**Density of states near the Fermi level, change in volume per atom and distance to the site's neighbours in point defects in crystals that contain platinum from calculations**

I calculated the density of states near the Fermi level, change in volume per atom and distance to the site's neighbours of 9 point defects in crystals that contain platinum with r2SCAN. The program used was the unnamed code. The results are collected in the table.

| crystal | crystal structure | defect | DOS within 0.4 eV of the Fermi level (states/eV per atom) | change in volume (%) | mean distance to neighbours (Å) |
|---|---|---|---|---|---|
| AlCu3Pt4 | I4/mmm | Co-doped, cell of 32 atoms | 0.40 | -0.5 | 2.6559 |
| AgPt3 | Cu3Au type | 8.33% Ga | 0.74 | -0.3 | 2.7856 |
| Y2ZnPt | P4/mmm | 25% Ga | 0.54 | -0.2 | 3.2720 |
| Pt2Si | I4/mmm | 3.12% Zn | 0.28 | 0.1 | 2.7011 |
| YPt2Ge2 | Cmme | As-doped, cell of 30 atoms | 0.47 | 0.4 | 2.5194 |
| NiPt3 | Cu3Au type | Mn-doped, cell of 32 atoms | 1.11 | 0.5 | 2.7351 |
| BaPtP | P2_13 | As-doped, cell of 48 atoms | 0.38 | 0.6 | 2.5074 |
| CoPtSi2 | Pmc2_1 | 12.5% In | 0.26 | 3.9 | 2.6490 |
| CoPtO2 | R-3m | In-doped, cell of 28 atoms | 0.16 | 4.3 | 2.0894 |

Among these crystals, the change in volume per atom is largest for In-doped CoPtO2, with 4.3 %. It is smallest for Co-doped AlCu3Pt4, with -0.5 %. The columns for change in volume per atom and distance to the site's neighbours show a trend. The distance to the site's neighbours mostly decreases as the change in volume per atom increases. One exception can be seen when Y2ZnPt with 25% Ga is compared with Co-doped AlCu3Pt4. Y2ZnPt with 25% Ga has the larger change in volume per atom, -0.2 % against -0.5 %. But its distance to the site's neighbours is larger, 3.2720 Å against 2.6559 Å.